For 13 point defects in crystals that contain gallium I calculated the maximum shift of a host atom and outward shift of the neighbours with r2SCAN, running the calculations in GPAW. The table lists the results.

| crystal | crystal structure | defect | max. shift of a host atom (Å) | mean outward shift of neighbours (Å) |
|---|---|---|---|---|
| Al2GaSbAs2 | P3m1 | As vacancy (next to 1 Al and 3 Ga), cell of 23 atoms | 0.908 | −0.33 |
| AlGa2Sb2As | P3m1 | Al vacancy, cell of 23 atoms | 0.249 | −0.24 |
| AlGaInAs3 | P3m1 | Al vacancy, cell of 23 atoms | 0.216 | −0.11 |
| Al2GaAs3 | P3m1 | Al vacancy (site 1 of 2), cell of 23 atoms | 0.123 | −0.08 |
| Ga2SeS | – | S-on-Se antisite, sheet, cell of 36 atoms | 0.036 | −0.03 |
| Li2GaRh | F-43m | Rh vacancy, cell of 31 atoms | 0.191 | −0.02 |
| SrGa2 | P6/mmm | Sr vacancy, cell of 23 atoms | 0.011 | −0.01 |
| AlGa2As3 | Cmc2_1 | Ga-on-Al antisite, cell of 24 atoms | 0.007 | 0.00 |
| Ga5Pd | I4/mcm | Ga-on-Pd antisite, cell of 24 atoms | 0.070 | 0.06 |
| GaB5As6 | Pmm2 | Ga-on-As antisite (site 3 of 4), cell of 24 atoms | 0.080 | 0.07 |
| Al3GaSbAs3 | R3m | As-on-Al antisite, cell of 32 atoms | 0.191 | 0.12 |
| GaAlAs2 | R3m | As-on-Ga antisite (site 2 of 2), cell of 32 atoms | 0.176 | 0.12 |
| Al5GaAs6 | Pmm2 | Al vacancy (site 2 of 3), cell of 23 atoms | 0.741 | 0.26 |

The maximum shift of a host atom ranges from 0.007 Å for the Ga-on-Al antisite in AlGa2As3 up to 0.908 Å for the As vacancy in Al2GaSbAs2. Across this table, the maximum shift of a host atom shows no clear dependence on the outward shift of the neighbours. The mean maximum shift of a host atom comes to 0.449 Å over the 3 crystals that contain antimony, and to 0.165 Å over all others.